## Films with (001) faces: calculated band gap, electron affinity and ionisation energy

Each row of the table below is one of 8 films with (001) faces. The columns give the band gap, electron affinity and ionisation energy, which we calculated with PBE in CP2K. Before these calculations, the crystal structures had been relaxed with PBEsol.

| crystal | crystal structure | film | band gap (eV) | electron affinity (eV) | ionisation energy (eV) |
|---|---|---|---|---|---|
| AlGaO3(001) | C2/m | 5.6 Å | 2.1 | 4.676 | 6.82 |
| LiScTe4(001) | P2_1/c | 3.5 Å | 0.1 | 4.558 | 4.71 |
| MoPbO4(001) | I4_1/a | 6.0 Å | 3.0 | 4.105 | 7.10 |
| Si(001) | diamond | 5.4 Å, H-capped | 2.1 | 3.306 | 5.40 |
| MgZnO2(001) | – | 11 Å, Zn at the surface | 1.4 | 3.039 | 4.46 |
| ScGaN2(001) | Fd-3m | 10.9 Å | 1.3 | 2.930 | 4.26 |
| Ca2VN3(001) | C2/c | 11.5 Å | 1.6 | 2.907 | 4.51 |
| LiAlO2(001) | P4_12_12 | 6.3 Å | 3.9 | 2.578 | 6.44 |

The band gap was largest for LiAlO2(001) at 3.9 eV and smallest for LiScTe4(001) at 0.1 eV. The ionisation energy and the band gap tended to move together. Crystals whose ionisation energy was higher mostly had a band gap that was larger. The trend breaks for LiScTe4(001) and MgZnO2(001). Although the ionisation energy of LiScTe4(001) is higher (4.71 eV, compared with 4.46 eV for MgZnO2(001)), the band gap of LiScTe4(001) is smaller (0.1 eV, compared with 1.4 eV). Among the crystals, 4 contain oxygen. Their mean band gap was 2.6 eV, while the others had a mean band gap of 1.3 eV.